Sheets that contain tellurium: in-plane Young's modulus and mean nearest-neighbour distance

For each of 12 sheets that contain tellurium, the table shows the in-plane Young's modulus and mean nearest-neighbour distance. These are calculated values (PBE, GPAW 26.7.0).

| crystal | in-plane Young's modulus (N/m) | mean nearest-neighbour distance (Å) |
|---|---|---|
| HgSnTeSe | 9.8 | 2.72 |
| In2TeSe | 42.7 | 2.77 |
| GaTe | 54.2 | 2.58 |
| AlGaTe2 | 54.8 | 2.61 |
| Ga2TeSe | 58.1 | 2.53 |
| Al2TeSe | 60.0 | 2.57 |
| PtTe2 | 60.2 | 2.70 |
| ScBiTeSe2 | 62.4 | 2.82 |
| Ga6Te2Se3S | 62.6 | 2.49 |
| SnBiSbTe4 | 71.5 | 3.10 |
| Sc2GeTe2Se2 | 86.5 | 2.73 |
| W3Te2Se4 | 104.3 | 2.59 |

By in-plane Young's modulus, W3Te2Se4 comes out on top with 104.3 N/m and HgSnTeSe at the bottom with 9.8 N/m. Sorting by mean nearest-neighbour distance leaves the in-plane Young's modulus scattered without a visible pattern. The mean nearest-neighbour distance of HgSnTeSe (2.72 Å) is close to that of PtTe2 (2.70 Å). Their in-plane Young's modulus, however, differs clearly, at 9.8 N/m against 60.2 N/m.